### Point defects in crystals that contain gallium: distance to the site's neighbours, change in volume per atom, gap between filled and empty levels and maximum atomic spin moment

The table lists the distance to the site's neighbours, change in volume per atom, gap between filled and empty levels and maximum atomic spin moment of 6 point defects in crystals that contain gallium. All values were calculated with r2SCAN0 in the unnamed plane-wave code.

\begin{tabular}{lrrrrrr}
\hline
crystal & crystal structure & defect & mean distance to neighbours (Å) & change in volume (\%) & gap between filled and empty levels (eV) & max. spin moment of an atom (μB) \\
\hline
Ga2O3 & C2/m & Be-doped, cell of 40 atoms & 1.6886 & -1.50 & 3.75 & 0.8 \\
InGaZnO4 & R3m & Li-doped, cell of 49 atoms & 1.9959 & 0.06 & 0.98 & 0.4 \\
YGaO3 & Pnma & Zn-doped, cell of 40 atoms & 2.0161 & 0.57 & 1.65 & 0.2 \\
NbGaO4 & C2/m & Pb-doped, cell of 36 atoms & 2.2497 & 4.57 & 2.13 & 0.2 \\
LaGaS2O & Pbcm & P-doped, cell of 40 atoms & 2.2526 & 3.64 & 2.03 & 0.4 \\
GaAgSe2 & I-42d & P-doped, cell of 32 atoms & 2.3851 & -0.97 & 1.54 & 0.4 \\
\hline
\end{tabular}

Among these crystals, the change in volume per atom is largest for Pb-doped NbGaO4 (4.57 %). It is smallest for Be-doped Ga2O3 (-1.50 %). In most cases, the crystal with the larger maximum atomic spin moment has the smaller change in volume per atom. Compare P-doped LaGaS2O with Zn-doped YGaO3. The maximum atomic spin moment is larger for P-doped LaGaS2O (0.4 μB against 0.2 μB). The change in volume per atom is larger for P-doped LaGaS2O (3.64 % against 0.57 %). This runs against the tendency.